# Mean nearest-neighbour distance, minimum direct gap and surface energy for films with (111) faces

Below are the mean nearest-neighbour distance, minimum direct gap and surface energy of 9 films with (111) faces. These were computed, not measured. We used PBEsol as run in Quantum ESPRESSO.

```
crystal        crystal structure    film  mean nearest-neighbour distance (Å)  minimum direct gap (eV)  surface energy (J/m²)
Cu2O(111)                  Pn-3m   9.8 Å                                 1.83                     0.58                  0.912
Mg3P2(111)                 Pn-3m   3.5 Å                                 2.42                     1.15                  0.603
Ag2O(111)                  Pn-3m   8.1 Å                                 2.05                     0.60                  0.601
CdF2(111)               fluorite  15.6 Å                                 2.33                     3.29                  0.392
Li2S(111)           antifluorite  13.1 Å                                 2.43                     3.60                  0.385
SrF2(111)               fluorite   9.9 Å                                 2.47                     6.54                  0.381
PbF2(111)               fluorite  10.2 Å                                 2.48                     4.24                  0.249
BaCl2(111)              fluorite   4.2 Å                                 3.15                     5.30                  0.214
Cs2SnCl6(111)              Fm-3m   6.0 Å                                 2.69                     2.95                  0.067
```

A larger mean nearest-neighbour distance generally went with a lower surface energy. This was a tendency, not a strict rule. Compare Mg3P2(111) with Ag2O(111). The mean nearest-neighbour distance of Mg3P2(111) was 2.42 Å, that of Ag2O(111) was 2.05 Å. The surface energy came to 0.603 J/m² and 0.601 J/m². So the surface energy of Mg3P2(111) was higher, against the tendency. The mean nearest-neighbour distance ranged from 1.83 Å for Cu2O(111) to 3.15 Å for BaCl2(111).